Using r2SCAN in GPAW, we computed the minimum direct gaps of 11 crystals that contain oxygen. The table summarizes what came out. Keep in mind that the geometries come from an earlier relaxation with PBEsol. Note for newcomers: the mean atomic mass column comes from the chemical formula, not from the calculations.

<table>
<tr><th>crystal</th><th>mean atomic mass (u)</th><th>minimum direct gap (eV)</th></tr>
<tr><td>Al2O3 (Pbcn)</td><td>20.39</td><td>6.5</td></tr>
<tr><td>ZnSO4 (F-43m)</td><td>26.91</td><td>5.3</td></tr>
<tr><td>NaNbO3 (Amm2)</td><td>32.78</td><td>3.4</td></tr>
<tr><td>RbNaH2O2 (Pm)</td><td>23.75</td><td>3.2</td></tr>
<tr><td>Li2TiO3 (Immm)</td><td>18.29</td><td>2.8</td></tr>
<tr><td>NaTi2BiO6 (Fm-3m)</td><td>42.37</td><td>2.3</td></tr>
<tr><td>HfGeO4 (Cmmm)</td><td>52.52</td><td>2.2</td></tr>
<tr><td>VInO4 (I4_1/a)</td><td>38.29</td><td>2.1</td></tr>
<tr><td>ZrTeO4 (Cmmm)</td><td>47.14</td><td>2.0</td></tr>
<tr><td>KBaNbPbO6 (F-43m)</td><td>57.25</td><td>2.0</td></tr>
<tr><td>TeO3 (R-3c)</td><td>43.90</td><td>1.8</td></tr>
</table>

The largest minimum direct gap in the table belongs to Al2O3, and the smallest minimum direct gap belongs to TeO3. Sorting by minimum direct gap and by mean atomic mass gives broadly opposite orders, since crystals with a larger minimum direct gap tend to have a lower mean atomic mass.

When ZnSO4 and Li2TiO3 are compared, the tendency is reversed: ZnSO4 has the larger minimum direct gap, 5.3 eV against 2.8 eV, yet its mean atomic mass is higher, 26.91 u against 18.29 u. HfGeO4 and TeO3 form a further exception. HfGeO4 has 2.2 eV for its minimum direct gap and TeO3 has 1.8 eV, so the minimum direct gap of HfGeO4 is larger. Even so, HfGeO4 has a mean atomic mass of 52.52 u, which is higher than the 43.90 u of TeO3.